Calculated values of change in volume per atom, density of states near the Fermi level and distance to the site's neighbours are given below for 15 tin-doped crystals. All calculations used r2SCAN and were run in VASP 6.6.1.

| crystal | crystal structure | defect | change in volume (%) | DOS within 0.4 eV of the Fermi level (states/eV per atom) | mean distance to neighbours (Å) |
|---|---|---|---|---|---|
| ZrTi2N3 | I4/mmm | Sn-doped, cell of 30 atoms | 2.07 | 0.4 | 2.207 |
| Rh | fcc | Sn-doped, cell of 27 atoms | 1.49 | 1.4 | 2.728 |
| SrCuP | P6_3/mmc | Sn-doped, cell of 24 atoms | 3.74 | 0.1 | 2.557 |
| TiAl6Mo | C2/m | Sn-doped, cell of 24 atoms | 2.07 | 0.3 | 2.862 |
| CaPd2Ge2 | I4/mmm | Sn-doped, cell of 25 atoms | 2.33 | 0.5 | 2.665 |
| Zr2Ti3N5 | R-3m | Sn-doped, cell of 40 atoms | 1.70 | 0.4 | 2.181 |
| Mg | hcp | Sn-doped, cell of 36 atoms | 0.12 | 0.3 | 3.175 |
| Sc6FeSb2 | P-62m | Sn-doped, cell of 27 atoms | 0.17 | 0.9 | 3.038 |
| Nb2GaC | P6_3/mmc | Sn-doped, cell of 32 atoms | 1.17 | 0.4 | 3.016 |
| Mg16ScAl12 | I-43m | Sn-doped, cell of 29 atoms | 0.95 | 0.4 | 3.276 |
| InBi | zinc blende | Sn-doped, cell of 32 atoms | 0.81 | 0.2 | 2.961 |
| Al3Cu2 | P-3m1 | Sn-doped, cell of 30 atoms | 2.36 | 0.2 | 2.611 |
| Zr2CuSb3 | P-4m2 | Sn-doped, cell of 24 atoms | 0.21 | 0.5 | 2.899 |
| Al | fcc | Sn-doped, cell of 27 atoms | 2.57 | 0.4 | 2.905 |
| TiTaAl6 | Cmmm | Sn-doped, cell of 32 atoms | 1.44 | 0.3 | 2.877 |

- Sn-doped Mg16ScAl12 shows the largest distance to the site's neighbours in the table, at 3.276 Å, whilst Sn-doped Zr2Ti3N5 shows the smallest, at 2.181 Å.
- There is a general tendency for the distance to the site's neighbours to be smaller where the change in volume per atom is larger.
- Sn-doped Al and Sn-doped Zr2Ti3N5 are an exception: the change in volume per atom of Sn-doped Al is larger (2.57 % against 1.70 %), but its distance to the site's neighbours of 2.905 Å is larger than that of Sn-doped Zr2Ti3N5 (2.181 Å).
- The 3 crystals that contain zirconium have a mean distance to the site's neighbours of 2.429 Å, against 2.889 Å for the remainder.